# Calculated net spin moment per atom and volume per atom of crystals of three elements

For 8 crystals of three elements, the net spin moment per atom and volume per atom listed here come from calculations with PBE, carried out in VASP. The mean atomic mass does not come from the calculations at all but simply from the composition in the formula.

| crystal | structure | mean atomic mass (u) | net moment per atom (μB) | volume per atom (Å³) |
|---|---|---|---|---|
| Ni3Ge5As6 | I-43m | 70.6 | 0.0 | 18.90 |
| LiGa4Ni | I4/mcm | 57.4 | 0.0 | 15.62 |
| FeHSe2 | Pnnm | 53.7 | 0.2 | 14.32 |
| VGa3Ni12 | P4/mmm | 60.3 | 0.1 | 11.34 |
| Zr3Co3C5 | P6_3/mmc | 46.4 | 0.0 | 11.20 |
| CrFe12Si3 | Pm-3m | 50.4 | 1.2 | 11.06 |
| TaFeN2 | P-6m2 | 66.2 | 0.8 | 10.28 |
| Co2NiC | I-42m | 47.1 | 0.6 | 9.02 |

The net spin moment per atom and the volume per atom tend to pull in opposite directions: where the net spin moment per atom is larger, the volume per atom is usually smaller. The comparison between FeHSe2 and Zr3Co3C5 breaks the pattern. The net spin moment per atom is 0.2 μB for FeHSe2 and 0.0 μB for Zr3Co3C5, but the volume per atom of FeHSe2, 14.32 Å³, is larger than the 11.20 Å³ found for Zr3Co3C5.